The table below lists the formation energy and lattice parameter a of 8 crystals of space group P-6m2 that contain tellurium, all calculated with PBE+D3(BJ) in GPAW 26.7.0.

| crystal | formation energy (eV/atom) | a (Å) |
|---|---|---|
| TaMoTe2S2 | −0.73 | 3.3655 |
| TaMoTe2Se2 | −0.44 | 3.4048 |
| VAlTe4 | −0.16 | 3.6459 |
| ZnPbTe2 | −0.10 | 4.3185 |
| TaBiTe4 | −0.10 | 3.6837 |
| VGaTe4 | −0.09 | 3.6783 |
| VInTe4 | −0.08 | 3.8244 |
| GaAuTe2 | 0.10 | 4.5951 |

No crystal in the table exceeds the lattice parameter a of GaAuTe2, at 4.5951 Å, and none falls below that of TaMoTe2S2, at 3.3655 Å. Crystals with a larger lattice parameter a tend to have a higher formation energy as well, though not in every case. ZnPbTe2 and VGaTe4 go against this trend. ZnPbTe2 has the larger lattice parameter a (4.3185 Å against 3.6783 Å), yet its formation energy is lower, at −0.10 eV/atom against −0.09 eV/atom. The series VAlTe4 3.6459 Å, VGaTe4 3.6783 Å, VInTe4 3.8244 Å changes just one element, moving down a group, and the lattice parameter a increases at every step.